## Point defects in crystals that contain antimony: maximum shift of a host atom, outward shift of the neighbours and defect formation energy

Below are 11 point defects in crystals that contain antimony. The maximum shift of a host atom, outward shift of the neighbours and defect formation energy shown for them are PBEsol results from VASP 6.6.1.

| crystal | crystal structure | defect | max. shift of a host atom (Å) | mean outward shift of neighbours (Å) | defect formation energy (eV) |
|---|---|---|---|---|---|
| BiSb | R3m | Bi vacancy, cell of 31 atoms | 0.729 | −0.30 | 1.77 |
| PdSbSe | P2_13 | Pd-on-Se antisite, cell of 24 atoms | 0.483 | −0.05 | 1.33 |
| BiSb3Te6 | – | Te vacancy (site 4 of 6), sheet, cell of 19 atoms | 0.323 | −0.15 | 1.77 |
| In6Sb5As | P3m1 | Sb-on-In antisite (site 6 of 6), cell of 36 atoms | 0.133 | 0.12 | 1.39 |
| Ti3Sb | Pm-3n | Ti vacancy, cell of 31 atoms | 0.220 | 0.01 | 1.45 |
| In4SbP3 | P-43m | In vacancy, cell of 31 atoms | 2.224 | −0.63 | 2.51 |
| BeAuSb | Cmc2_1 | Au-on-Sb antisite, cell of 24 atoms | 0.354 | −0.09 | 0.52 |
| AlBSbAs | Pmm2 | Sb-on-As antisite, cell of 32 atoms | 0.171 | 0.15 | 0.55 |
| Ga3In2Sb2P3 | R3m | P-on-Sb antisite (next to 3 Ga and 1 In), cell of 30 atoms | 0.285 | −0.20 | −0.52 |
| Al2In4Sb5P | P3m1 | P-on-In antisite (site 3 of 4), cell of 36 atoms | 0.130 | −0.10 | 1.40 |
| AlIn7Sb2As6 | Pm | In vacancy (site 1 of 7), cell of 31 atoms | 0.528 | −0.34 | 2.92 |

In the table, the In vacancy in In4SbP3 has the largest maximum shift of a host atom. That value is 2.224 Å. At the other end sits the P-on-In antisite in Al2In4Sb5P, with 0.130 Å. Put the outward shift of the neighbours next to the maximum shift of a host atom. Where the outward shift of the neighbours is larger, the maximum shift of a host atom is mostly smaller. Compare the Pd-on-Se antisite in PdSbSe with the P-on-Sb antisite in Ga3In2Sb2P3. The outward shift of the neighbours is −0.05 Å for the Pd-on-Se antisite in PdSbSe and −0.20 Å for the P-on-Sb antisite in Ga3In2Sb2P3. The maximum shift of a host atom is 0.483 Å for the Pd-on-Se antisite in PdSbSe and 0.285 Å for the P-on-Sb antisite in Ga3In2Sb2P3. So here the trend breaks, since the maximum shift of a host atom of the Pd-on-Se antisite in PdSbSe is larger. The same thing happens with the Ti vacancy in Ti3Sb and the P-on-In antisite in Al2In4Sb5P. The Ti vacancy in Ti3Sb has an outward shift of the neighbours of 0.01 Å, and the P-on-In antisite in Al2In4Sb5P has −0.10 Å. That gives the Ti vacancy in Ti3Sb the larger outward shift of the neighbours. But in maximum shift of a host atom it is 0.220 Å against 0.130 Å, so the Ti vacancy in Ti3Sb's maximum shift of a host atom is larger. The defects carry no charge. Their energies are given for exchange of atoms with the pure elements.